Calculations with PBEsol in the unnamed plane-wave code were carried out for 20 point defects in crystals that contain vanadium. The resulting density of states near the Fermi level, maximum shift of a host atom and outward shift of the neighbours are summarized in the table.

```
crystal    crystal structure                                                                                      defect  DOS within 0.4 eV of the Fermi level (states/eV per atom)  max. shift of a host atom (Å)  mean outward shift of neighbours (Å)
V15Ru                  Pm-3m                                                   V vacancy (site 2 of 4), cell of 31 atoms                                                        1.4                           0.09                                 −0.09
NbV2Te6                 C2/m                                                                 V vacancy, cell of 26 atoms                                                        0.7                           0.43                                 −0.09
V3Al2WC2                P3m1                                                                 W vacancy, cell of 31 atoms                                                        0.5                           0.09                                 −0.09
V3Mo5                  Im-3m                                                 Mo vacancy (next to 8 Mo), cell of 31 atoms                                                        0.8                           0.06                                 −0.06
Ta3V                    P2/m  V-on-Ta antisite (14-fold site), −0.8% biaxial strain in the (001) plane, cell of 32 atoms                                                        1.4                           0.06                                 −0.03
TiVO4                     Pc                                                          V-on-Ti antisite, cell of 36 atoms                                                        0.4                           0.09                                 −0.03
Ti3VO8                  C2/m                                            V-on-Ti antisite (site 1 of 2), cell of 36 atoms                                                        0.3                           0.05                                 −0.03
VW4Si7Ge3                 Cm                                                  Si vacancy (site 3 of 7), cell of 29 atoms                                                        0.4                           0.13                                 −0.02
Hf2V2SiGe               P4mm                                                 Hf vacancy (13-fold site), cell of 23 atoms                                                        0.6                           0.09                                 −0.02
VIr3                  I4/mmm                                            V-on-Ir antisite (site 1 of 2), cell of 32 atoms                                                        0.8                           0.07                                 −0.01
V2AlC               P6_3/mmc                                                                Al vacancy, cell of 31 atoms                                                        0.6                           0.06                                 −0.01
VWN2                    Imm2                                                                 N vacancy, cell of 31 atoms                                                        0.4                           0.04                                  0.00
VMnO4                   Cmmm                                                          Mn-on-V antisite, cell of 24 atoms                                                        0.4                           0.03                                  0.00
TaV2MoC4                C2/m                                                          Mo-on-V antisite, cell of 32 atoms                                                        0.5                           0.07                                  0.05
V2C                CdI2 type                      V vacancy, +2.25% biaxial strain in the (0001) plane, cell of 26 atoms                                                        0.7                           0.06                                  0.05
Ti2VCN2                 P3m1                                                  N vacancy (next to 6 Ti), cell of 23 atoms                                                        0.5                           0.06                                  0.05
NbVN2                    P-6                                                  Nb vacancy (site 1 of 3), cell of 35 atoms                                                        0.2                           0.17                                  0.10
ZrV2             cubic Laves                                                          Zr-on-V antisite, cell of 24 atoms                                                        1.6                           0.14                                  0.14
HfVN2                  P-6m2                                                                 V vacancy, cell of 31 atoms                                                        0.6                           0.37                                  0.23
NbV3O8                  Cmmm                                                   O vacancy (site 2 of 3), cell of 23 atoms                                                        0.5                           0.31                                  0.28
```

The maximum shift of a host atom and the outward shift of the neighbours do not appear to be related in any systematic way here. Averaged over the 3 crystals that contain niobium, the maximum shift of a host atom is 0.30 Å. For the other crystals, the average is 0.09 Å. The maximum shift of a host atom is largest for the V vacancy in NbV2Te6 (0.43 Å) and smallest for the Mn-on-V antisite in VMnO4 (0.03 Å).